Minimum direct gap and effective electron mass across a set of crystals that contain lithium

The table lists the minimum direct gap and effective electron mass of 8 crystals that contain lithium, all calculated with mBJ in VASP. Before these calculations, the structures had been relaxed with PBEsol.

| crystal | structure | minimum direct gap (eV) | electron mass (mₑ) |
|---|---|---|---|
| LiBiO3 | R-3c | 1.33 | 0.674 |
| LiZnPTe4 | I-4 | 1.44 | 0.796 |
| Cs3LiGe4 | Pnma | 1.45 | 0.663 |
| LiAuRe2O8 | I-4 | 1.61 | 1.269 |
| Li2BiPO6 | R3 | 2.60 | 0.825 |
| LiZnPSe4 | I-4 | 2.63 | 1.105 |
| Li2InBiS4 | C2/m | 2.64 | 0.886 |
| LiAsO3 | R-3c | 4.35 | 0.619 |

Looking at effective electron mass, the range runs from 0.619 mₑ for LiAsO3 up to 1.269 mₑ for LiAuRe2O8. Knowing the minimum direct gap here tells you little about the effective electron mass. The minimum direct gap barely separates Li2BiPO6 (2.60 eV) from LiZnPSe4 (2.63 eV). The effective electron mass does: 0.825 mₑ against 1.105 mₑ.